Below are 8 crystals that contain titanium with their volume per atom, formation energy and density. The values come from calculations with AM05, run in VASP.

```
crystal      structure  volume per atom (Å³)  formation energy (eV/atom)  density (g/cm³)
Hf3TiN4          Pm-3m                10.873                     -1.8518            12.21
TiPd3Si8         Pm-3m                16.142                     -0.2142             5.07
Ti3Ag           I4/mmm                16.396                      0.0646             6.37
Ti3Al4          I4/mmm                15.950                     -0.2107             3.74
Hf3TiSi4          Cmmm                17.863                     -0.5571             8.08
TiAl            P4/mmm                15.772                     -0.4157             3.94
TiNiSb    half-Heusler                16.828                     -0.5335             7.51
Zr3TiN4          Pm-3m                11.259                     -1.8055             6.96
```

The formation energy is highest for Ti3Ag (0.0646 eV/atom) and lowest for Hf3TiN4 (-1.8518 eV/atom). Most pairs of crystals follow one pattern. The one with the higher formation energy has the lower density. One exception is Ti3Ag against TiAl. Ti3Ag has the higher formation energy (0.0646 eV/atom against -0.4157 eV/atom), but its density is higher: 6.37 g/cm³ against 3.94 g/cm³.